**Calculated band gap and effective electron mass of crystals that contain bismuth**

The following table contains calculated values of the band gap and effective electron mass for 10 crystals that contain bismuth. The calculations were performed in VASP 6.6.1 with PBE+D3(BJ).

\begin{tabular}{lrr}
\hline
crystal & band gap (eV) & electron mass (mₑ) \\
\hline
InBi2SbSe6 (R3m) & 0.32 & 0.20 \\
Bi2Sb6Te6Se5S (Pm) & 0.33 & 0.12 \\
Bi2Sb2Te2SeS3 (Pm) & 0.74 & 0.15 \\
BiSbTeS2 (P2/m) & 0.80 & 0.21 \\
BiSbTeS2 (R3m) & 0.91 & 0.16 \\
LaBiO3 (Pmm2) & 1.26 & 0.39 \\
BiSeI (Pnma) & 1.46 & 0.27 \\
LiBiI4 (C2/m) & 1.96 & 0.41 \\
Bi4Br3ClO4 (I4mm) & 2.24 & 0.41 \\
BiI3 (P-3) & 2.39 & 0.52 \\
\hline
\end{tabular}

The largest effective electron mass in the table belongs to BiI3 (0.52 mₑ). The smallest belongs to Bi2Sb6Te6Se5S (0.12 mₑ). The data indicate that effective electron mass and band gap tend to increase together. A larger effective electron mass is mostly accompanied by a larger band gap. The tendency is not followed by InBi2SbSe6 and Bi2Sb2Te2SeS3. Here InBi2SbSe6 has the larger effective electron mass, 0.20 mₑ compared with 0.15 mₑ, while its band gap of 0.32 eV is smaller than the value of 0.74 eV for Bi2Sb2Te2SeS3.

These results do not indicate whether each crystal can actually be made, and some of the crystals exist only on paper.